The table below summarises the change in volume per atom and distance to the site's neighbours of 7 point defects in crystals that contain sulfur. All values were obtained from optB88-vdW calculations performed in SIESTA.

| crystal | crystal structure | defect | change in volume (%) | mean distance to neighbours (Å) |
|---|---|---|---|---|
| ScS | rock salt | 12.5% Se | 2.2 | 2.766 |
| IrS2 | Pa-3 | 12.5% Sb | 5.7 | 2.654 |
| SnS2 | P6_3mc | 25% Hf | -1.2 | 2.576 |
| MgZn3S4 | P3m1 | 25% As | 3.4 | 2.519 |
| ZrTiS4 | P-3m1 | 12.5% P | -0.6 | 2.504 |
| Li3NbS4 | P-43m | Cu-doped, cell of 32 atoms | -2.7 | 2.391 |
| Cs2Mn3S4 | Ibam | 16.7% Fe | -2.1 | 2.374 |

On the whole, the data show a positive tendency, with a larger distance to the site's neighbours mostly found alongside a larger change in volume per atom. Comparing IrS2 with 12.5% Sb with ScS with 12.5% Se illustrates a departure from the trend. With a change in volume per atom of 5.7 % against 2.2 %, IrS2 with 12.5% Sb might be expected to follow the pattern, yet its distance to the site's neighbours of 2.654 Å is smaller than the 2.766 Å found for ScS with 12.5% Se. The largest distance to the site's neighbours in the table belongs to ScS with 12.5% Se (2.766 Å), and the smallest to Cs2Mn3S4 with 16.7% Fe (2.374 Å).